Crystals of space group R-3m that contain silver compared by band gaps

Using LDA (VWN) in FLEUR, we obtained the band gaps of 8 crystals of space group R-3m that contain silver. The table shows them. Before these calculations, all structures had been relaxed with r2SCAN. The mean atomic mass comes from the chemical formula, not from the calculations.

| crystal | mean atomic mass (u) | band gap (eV) |
|---|---|---|
| LiAgCl2 | 46.4 | 2.25 |
| GaAgO2 | 52.4 | 0.62 |
| InAgO2 | 63.7 | 0.23 |
| Cu2AgSn | 88.4 | 0.00 |
| Ag | 107.9 | 0.00 |
| AgBiO2 | 87.2 | 0.82 |
| Ag3Au3Sn2 | 144.0 | 0.00 |
| ScAgF4 | 38.1 | 2.21 |

Mean atomic mass and band gap mostly run in opposite directions. A higher mean atomic mass usually comes with a smaller band gap. Compare LiAgCl2 with ScAgF4. The mean atomic mass of LiAgCl2 is higher, at 46.4 u against 38.1 u. But its band gap is larger, at 2.25 eV against 2.21 eV.